For 7 crystals of two elements, the formation energy and degree of spin polarisation near the Fermi level given below were obtained from MS-B86bl calculations performed with VASP.

| crystal | formation energy (eV/atom) | degree of spin polarisation (%) |
|---|---|---|
| VCo (CsCl type) | -0.225 | 62.5 |
| Co3Pt (Cu3Au type) | -0.137 | 62.1 |
| TiCu7 (Fm-3m) | 0.073 | 56.8 |
| ZrCo (CsCl type) | -0.417 | 53.2 |
| TiN (WC type) | -1.315 | 41.2 |
| NbFe3 (Cu3Au type) | 0.034 | 36.7 |
| Ti3Cu4 (I4/mmm) | -0.163 | 6.2 |

Among the crystals considered, VCo has the highest degree of spin polarisation near the Fermi level (62.5 %) and Ti3Cu4 the lowest (6.2 %). We find no systematic dependence of the formation energy on the degree of spin polarisation near the Fermi level among these crystals.